## Calculated work function, surface energy, density of states near the Fermi level and mean nearest-neighbour distance of films with (11-20) faces that contain sulfur

The following table summarizes the work function, surface energy, density of states near the Fermi level and mean nearest-neighbour distance of 9 films with (11-20) faces that contain sulfur, as calculated with GPAW at the PBEsol level.

```
crystal	crystal structure	film	work function (eV)	surface energy (J/m²)	DOS within 0.2 eV of the Fermi level (states/eV per atom)	mean nearest-neighbour distance (Å)
ZnCuS2(11-20)	P3m1	5.5 Å	5.775	0.602	0.77	2.214
CdCuS2(11-20)	P3m1	5.7 Å	5.617	0.455	0.82	2.271
ZnCuTeS(11-20)	R3m	5.7 Å	5.266	0.530	0.55	2.301
S(11-20)	Pm-3m	12.5 Å	5.182	0.327	0.47	2.457
MnCdSeS(11-20)	R3m	5.7 Å	4.472	0.692	0.38	2.506
Al2CS(11-20)	R3m	8.5 Å	4.036	1.170	0.26	1.961
NbS(11-20)	WC type	6.5 Å	4.001	1.514	0.66	2.443
TiS(11-20)	WC type	8.1 Å	3.678	1.968	0.93	2.407
Ba2Ag2CS(11-20)	P-6m2	8.5 Å	3.192	0.618	0.56	2.490
```

The smallest work function is obtained for Ba2Ag2CS(11-20), with 3.192 eV, and the largest for ZnCuS2(11-20), with 5.775 eV. A tendency for the work function to be smaller in crystals whose surface energy is higher can be seen in the table. This tendency does not hold for ZnCuS2(11-20) and S(11-20). Although ZnCuS2(11-20) has the higher surface energy of the two (0.602 J/m² against 0.327 J/m²), its work function, 5.775 eV, is larger than that of S(11-20), 5.182 eV. The mean work function amounts to 5.553 eV for the 3 crystals that contain copper and to 4.094 eV for the others.